For this exercise, the defect formation energy and gap between filled and empty levels of 11 point defects in crystals that contain platinum were calculated with PBEsol, using the unnamed code, and collected in the table below.

| crystal | crystal structure | defect | defect formation energy (eV) | gap between filled and empty levels (eV) |
|---|---|---|---|---|
| PtSbAs | P2_13 | Sb-on-As antisite, cell of 48 atoms | 0.3 | 0.0 |
| LaPtBi | half-Heusler | Pt vacancy, cell of 23 atoms | 1.1 | 0.0 |
| Pt2TeSe3 | – | Pt-on-Te antisite, sheet, cell of 24 atoms | 1.2 | 0.3 |
| PtSnTeSe2S | – | Se-on-Pt antisite, sheet, cell of 36 atoms | 1.6 | 1.0 |
| PtSe2 | – | Pt-on-Se antisite, sheet, cell of 36 atoms | 1.7 | 1.4 |
| TiPtSi | Pnma | Pt-on-Si antisite, cell of 24 atoms | 2.1 | 0.0 |
| YPtSb | half-Heusler | Sb vacancy, cell of 23 atoms | 3.7 | 0.0 |
| PtSnSe4 | – | Sn vacancy, sheet, cell of 35 atoms | 4.1 | 0.1 |
| Ti2Pt2SiGe | R3m | Si vacancy, cell of 23 atoms | 4.3 | 0.0 |
| Ca2PtO4 | Pbam | Pt-on-Ca antisite, cell of 28 atoms | 6.5 | 0.8 |
| Hf2AlPt2Sb | I-42d | Hf-on-Pt antisite, cell of 24 atoms | 6.6 | 0.0 |

Reading down the column, we found the highest defect formation energy for the Hf-on-Pt antisite in Hf2AlPt2Sb (6.6 eV) and the lowest defect formation energy for the Sb-on-As antisite in PtSbAs (0.3 eV). Comparing the columns for defect formation energy and gap between filled and empty levels revealed no clear tendency in either direction. Nearly equal defect formation energies did not mean similar gaps between filled and empty levels: the Pt-on-Ca antisite in Ca2PtO4 and the Hf-on-Pt antisite in Hf2AlPt2Sb, at 6.5 eV and 6.6 eV, had gaps between filled and empty levels of 0.8 eV and 0.0 eV. The defects were neutral, and their energies were for atoms exchanged with the pure elements.